What follows is a set of 15 point defects in crystals that contain gallium, with the substitution energy, maximum gap near the Fermi level and change in volume per atom of each worked out by calculation with PBEsol in VASP 6.6.1.

| crystal | crystal structure | defect | substitution energy (eV) | max. gap near the Fermi level (eV) | change in volume (%) |
|---|---|---|---|---|---|
| Ga2InN3 | P3m1 | Sn-doped, cell of 36 atoms | 0.3 | 0.5 | 0.1 |
| Al5GaN6 | P3m1 | C-doped, cell of 48 atoms | 4.0 | 2.1 | 0.5 |
| Zn2GaCuSe4 | I-42m | Mg-doped, cell of 32 atoms | -0.6 | 0.5 | 3.0 |
| Ga3InN4 | P3m1 | Cd-doped, cell of 32 atoms | 3.5 | 0.6 | 2.2 |
| AlGa4N5 | R3m | Cd-doped, cell of 40 atoms | 3.9 | 1.7 | 1.7 |
| Al2Ga3N5 | Cm | Sn-doped, cell of 30 atoms | 4.8 | 2.0 | 3.6 |
| GaAlAs2 | P-4m2 | P-doped, cell of 32 atoms | -0.2 | 1.0 | -0.7 |
| GaIn2P3 | P3m1 | Zn-doped, cell of 24 atoms | 0.4 | 0.6 | -2.5 |
| AlGaO3 | R32 | P-doped, cell of 40 atoms | 8.4 | 1.3 | 4.6 |
| GaIn3O6 | R3 | Pb-doped, cell of 40 atoms | 2.1 | 0.7 | 1.3 |
| GaAl3N4 | P-43m | Zn-doped, cell of 32 atoms | 4.4 | 3.0 | 0.8 |
| AlGa2N3 | Cmc2_1 | Ge-doped, cell of 24 atoms | 4.2 | 2.2 | 2.1 |
| AlGaInP3 | P3m1 | Zn-doped, cell of 24 atoms | 1.2 | 1.1 | -0.7 |
| GaAlP2 | P3m1 | C-doped, cell of 36 atoms | 2.3 | 1.4 | -3.0 |
| Al2GaAsP2 | P3m1 | Pb-doped, cell of 24 atoms | 2.4 | 0.4 | 2.8 |

- The substitution energy spans the range from -0.6 eV for Mg-doped Zn2GaCuSe4 to 8.4 eV for P-doped AlGaO3.
- Where the substitution energy is higher, the maximum gap near the Fermi level is usually larger as well.
- One pair that breaks the pattern is Pb-doped Al2GaAsP2 and P-doped GaAlAs2. Although Pb-doped Al2GaAsP2 has a higher substitution energy (2.4 eV, compared with -0.2 eV for P-doped GaAlAs2), its maximum gap near the Fermi level is smaller (0.4 eV, compared with 1.0 eV).
- Those 10 crystals that contain aluminium come out at 3.5 eV for the mean substitution energy, and the remaining crystals at 1.1 eV.

All defects considered are neutral. Their energies are given for atoms swapped with the pure elements.